**Calculated densities for crystals of space group P3m1 that contain carbon**

Below you find the densities of 8 crystals of space group P3m1 that contain carbon. None of these values were measured. They were calculated with PBEsol in VASP. One column is different from the others. The mean atomic mass comes from the formula, not from the calculations.

```
crystal	density (g/cm³)	mean atomic mass (u)
ZrHf2B2C	10.0	80.31
Tl2CO	9.9	109.19
TiNbAl2W2C2	9.1	73.30
TaSiSnC	8.6	84.94
In2CO	6.5	64.41
Ge2Sn5C3	6.4	77.48
ZrNbC2	6.3	52.04
Ga2CO	5.6	41.86
```

Let us start with the density. ZrHf2B2C has the highest density in the table, at 10.0 g/cm³. Ga2CO has the lowest, at 5.6 g/cm³. There is a tendency in the table. Crystals with a higher mean atomic mass generally show a higher density. It holds for most crystals, but not necessarily for all.

Not every crystal follows this trend. Compare Tl2CO with ZrHf2B2C. Tl2CO has the higher mean atomic mass of the two, 109.19 u against 80.31 u. Yet its density is lower, 9.9 g/cm³ against 10.0 g/cm³. The density of a crystal follows from a simple formula. It equals the mean atomic mass over the volume per atom. If the mass is in u and the volume in Å³, a factor of 1.6605 converts the result to g/cm³. Follow the density along Ga2CO 5.6 g/cm³, In2CO 6.5 g/cm³, Tl2CO 9.9 g/cm³. It increases each time the changing element moves one row down its group.